# Computed elastic constant C11, volume per atom, elastic constant C13 and elastic constant C12 of crystals that contain potassium

The table below lists the elastic constant C11, volume per atom, elastic constant C13 and elastic constant C12 of 8 crystals that contain potassium. All values were calculated with CHGNet 0.3.0 in the chgnet package.

```
crystal     structure  C11 (GPa)  volume per atom (Å³)  C13 (GPa)  C12 (GPa)
K2SnF6          P-3m1       35.9                 16.81      12.30         15
RbKPt2O3         R-3m       81.0                 30.05      −2.61         42
CsK2ScV2O8      P-3m1       94.3                 16.96      25.20         41
KSbO3             R-3      128.8                 16.08      43.43         61
K2La2V3O10     I4/mmm      139.7                 13.32      50.13         45
KLaSn2O6       P4/mmm      249.1                 13.91      92.48         84
KZr2BiO6       P4/mmm      262.0                 14.51     101.74         74
KScSn2O6       P4/mmm      312.9                 13.23      90.83         80
```

The values of the elastic constant C13 span the interval between −2.61 GPa, found for RbKPt2O3, and 101.74 GPa, found for KZr2BiO6. The elastic constant C11 and the elastic constant C13 vary largely in the same direction: a higher elastic constant C11 usually coincides with a higher elastic constant C13. A counterexample is provided by RbKPt2O3 and K2SnF6. With an elastic constant C11 of 81.0 GPa, RbKPt2O3 exceeds the 35.9 GPa of K2SnF6 in this respect, yet its elastic constant C13 is lower: −2.61 GPa, as opposed to 12.30 GPa for K2SnF6.